**The formation energy and band gap on the k-point mesh of crystals that contain lithium**

VASP 6.6.1 calculations with PBE+U supplied the formation energy and band gap on the k-point mesh of the 15 crystals that contain lithium tabulated below. Gaps under 0.1 eV are given as zero.

```
crystal,formation energy (eV/atom),gap on the k-point mesh (eV)
Li5EuIn (Pnma),-0.14,0.0
Li4NiCuO4 (Aea2),-1.56,0.3
Na6Li2CrO6 (R-3),-1.59,1.0
LiCr2Te2O10 (C2/m),-1.59,0.0
Li4Ni3BiO8 (R-3m),-1.63,0.0
Li5Mn2Ni5O12 (C2),-1.75,0.0
LiVCo2O6 (C2/m),-1.78,1.6
Na3Li2CrO4 (Pmn2_1),-1.83,1.3
LiV4Ag3O12 (Cm),-1.91,1.6
KLi2CrO3 (Pnma),-1.92,0.7
Li3NbFe4O8 (C2/m),-2.07,2.1
LiTmMnO4 (P4/nmm),-2.62,0.3
Li6VMn2F18 (P321),-2.98,1.7
LiScNiF6 (P321),-3.38,5.8
LiLaMn2F8 (I422),-3.44,4.4
```

Start with the extremes. Li5EuIn has the highest formation energy in the table, at -0.14 eV/atom. LiLaMn2F8 has the lowest, at -3.44 eV/atom. A rough rule holds in this set. A larger band gap on the k-point mesh tends to come with a lower formation energy. Treat it as a tendency only. Not every pair follows the trend. For LiVCo2O6 the band gap on the k-point mesh is 1.6 eV and the formation energy is -1.78 eV/atom. For LiTmMnO4 they are 0.3 eV and -2.62 eV/atom. So LiVCo2O6 has the larger band gap on the k-point mesh, but its formation energy is higher. In this table, 3 crystals contain fluorine. Their mean formation energy is -3.27 eV/atom. The remaining crystals average -1.70 eV/atom.